The following table gives calculated mean nearest-neighbour distance, bulk modulus, effective hole mass and Debye temperature for 9 crystals that contain arsenic. The calculations used PBEsol as implemented in the unnamed code.

```
crystal,structure,mean nearest-neighbour distance (Å),bulk modulus (GPa),hole mass (mₑ),elastic Debye temperature (K)
B4AsP3,R3m,1.9634,162,0.3,925
Al4AsP3,R3m,2.3774,83,0.3,483
Al6SbAsP4,C222,2.4095,77,0.3,434
Ga6SbAsP4,C222,2.3969,75,0.2,371
Zn2Si2SbAs3,C2,2.4103,69,0.1,336
AlInAsP,P3m1,2.4717,69,0.2,323
ZnSiSbAs,I2_12_12_1,2.4589,64,0.1,310
Li9SbAs2,Immm,2.6544,37,0.3,423
Li9Sb2As,Immm,2.6783,35,0.3,390
```

In most pairs of crystals, the one whose Debye temperature is higher also has the larger effective hole mass. Take Zn2Si2SbAs3 and AlInAsP. The Debye temperature of Zn2Si2SbAs3 is higher, 336 K against 323 K, but its effective hole mass, 0.1 mₑ, is smaller than that of AlInAsP, 0.2 mₑ. The Debye temperature ranges from 310 K for ZnSiSbAs to 925 K for B4AsP3.